### Point defects in crystals that contain magnesium: computed maximum atomic spin moment, change in volume per atom and maximum gap near the Fermi level

Calculations with PBEsol, carried out in VASP, give the maximum atomic spin moment, change in volume per atom and maximum gap near the Fermi level of the 11 point defects in crystals that contain magnesium listed below.

```
crystal    crystal structure                      defect  max. spin moment of an atom (μB)  change in volume (%)  max. gap near the Fermi level (eV)
MgCdS2O8                Amm2                     6.25% N                               0.5                  −1.7                                 2.7
MgCdSn2O6                 R3  Ga-doped, cell of 40 atoms                               0.1                  −1.4                                 1.7
MgSiN2                Pna2_1  Cu-doped, cell of 32 atoms                               0.5                  −0.7                                 3.2
Mg5Zn2O7                R-3m                      20% Li                               0.3                  −0.6                                 2.8
Mg2Zn3O5                Imm2  Ni-doped, cell of 30 atoms                               1.5                  −0.3                                 0.6
Ba2MgWO6               Fm-3m  Cu-doped, cell of 40 atoms                               0.6                  −0.2                                 1.5
Mg2SiO4                 Imma  Cu-doped, cell of 28 atoms                               0.6                   0.4                                 2.9
CaMgS2                  R-3m  Ga-doped, cell of 28 atoms                               0.3                   0.5                                 1.5
MgCO3                   R-3c   H-doped, cell of 30 atoms                               0.3                   0.5                                 4.1
MgTiO3                  C2/m   P-doped, cell of 30 atoms                               0.3                   3.7                                 1.5
Mg6ZnO7                 C2/m  Sb-doped, cell of 42 atoms                               0.2                   4.4                                 1.9
```

Within this set, the maximum atomic spin moment and the change in volume per atom do not follow each other in any clear way. The change in volume per atom spans from −1.7 % for MgCdS2O8 with 6.25% N up to 4.4 % for Sb-doped Mg6ZnO7.